Calculated minimum direct gaps (method LDA, code Quantum ESPRESSO) are tabulated for 7 crystals that contain phosphorus. Geometries were taken from a prior relaxation with PBEsol. The column for mean atomic mass is derived from the formula alone.

| crystal | mean atomic mass (u) | minimum direct gap (eV) |
|---|---|---|
| Al3P2N (Cmc2_1) | 26 | 2.0 |
| NiSi3P4 (I-42m) | 33 | 0.5 |
| AlGa2P2N (Cm) | 40 | 0.4 |
| AlGa2P3 (Imm2) | 43 | 1.9 |
| GaP (wurtzite) | 50 | 1.2 |
| AlIn3P4 (R3m) | 62 | 0.9 |
| AlIn2AsP2 (I-4m2) | 66 | 0.7 |

Sorting by mean atomic mass leaves the minimum direct gap without a recognizable pattern. The minimum direct gap ranges from 0.4 eV for AlGa2P2N to 2.0 eV for Al3P2N.